A comparison of Fermi velocity, density of states near the Fermi level, formation energy and mean nearest-neighbour distance among crystals of space group I-4m2

This screening covered 9 crystals of space group I-4m2. Their Fermi velocity, density of states near the Fermi level, formation energy and mean nearest-neighbour distance were computed with PBE in GPAW 26.7.0 and are collected in the table.

| crystal | mean Fermi velocity (×10⁵ m/s) | DOS within 0.2 eV of the Fermi level (states/eV per atom) | formation energy (eV/atom) | mean nearest-neighbour distance (Å) |
|---|---|---|---|---|
| SiPb | 11.482 | 0.49 | 0.5467 | 2.8904 |
| GeSn | 12.112 | 0.45 | 0.1632 | 2.8721 |
| AlCuAg2 | 10.082 | 0.32 | -0.0524 | 2.7728 |
| GaGe | 10.783 | 0.47 | 0.1324 | 2.6831 |
| FeCoPd2 | 2.617 | 1.06 | 0.0097 | 2.6761 |
| TaSi | 6.380 | 0.52 | 0.1477 | 2.5415 |
| CoNiCuMo | 2.720 | 0.82 | 0.1079 | 2.5393 |
| PdPtSi | 6.707 | 0.44 | -0.6609 | 2.4864 |
| NiPtGe | 8.228 | 0.33 | -0.2931 | 2.4798 |

The highest formation energy in the table, 0.5467 eV/atom, is found for SiPb. At the other end, PdPtSi has the lowest formation energy, -0.6609 eV/atom. On the whole, the higher the formation energy, the larger the mean nearest-neighbour distance. TaSi goes against the trend when set beside AlCuAg2. Its formation energy is higher, 0.1477 eV/atom against -0.0524 eV/atom, while its mean nearest-neighbour distance is smaller, 2.5415 Å against 2.7728 Å.